The table below gives the formation energy, density and basal-plane lattice thermal conductivity at 300 K for 6 crystals that contain zinc, all of them calculated with r2SCAN in the unnamed plane-wave code.

```json
[
  {"crystal": "Zn5Cd2S7 (R3m)", "formation energy (eV/atom)": -0.921, "density (g/cm³)": 4.356, "basal-plane lattice thermal conductivity at 300 K (W/(m K))": 10.1},
  {"crystal": "MgZn3Te4 (P3m1)", "formation energy (eV/atom)": -0.672, "density (g/cm³)": 5.086, "basal-plane lattice thermal conductivity at 300 K (W/(m K))": 11.8},
  {"crystal": "Zn3HgSe2S2 (P3m1)", "formation energy (eV/atom)": -0.720, "density (g/cm³)": 5.681, "basal-plane lattice thermal conductivity at 300 K (W/(m K))": 3.2},
  {"crystal": "ZnCu2GeTe4 (I-42m)", "formation energy (eV/atom)": -0.228, "density (g/cm³)": 5.918, "basal-plane lattice thermal conductivity at 300 K (W/(m K))": 10.7},
  {"crystal": "ZnCu2GeTe4 (I-4)", "formation energy (eV/atom)": -0.231, "density (g/cm³)": 5.921, "basal-plane lattice thermal conductivity at 300 K (W/(m K))": 9.6},
  {"crystal": "ZnAu2GeTe4 (I-4)", "formation energy (eV/atom)": -0.156, "density (g/cm³)": 7.235, "basal-plane lattice thermal conductivity at 300 K (W/(m K))": 0.3}
]
```

The density ranges from 4.356 g/cm³ for Zn5Cd2S7 to 7.235 g/cm³ for ZnAu2GeTe4. As a rule, though not without exception, a crystal with a higher density also has a higher formation energy here.

I find a departure from this tendency in Zn3HgSe2S2 and MgZn3Te4. The density is 5.681 g/cm³ for Zn3HgSe2S2 and 5.086 g/cm³ for MgZn3Te4, so it is higher for Zn3HgSe2S2, yet the formation energy of Zn3HgSe2S2, -0.720 eV/atom, is lower than the -0.672 eV/atom of MgZn3Te4. Splitting the table, the 3 crystals that contain germanium average 6.358 g/cm³ in density, while the others average 5.041 g/cm³.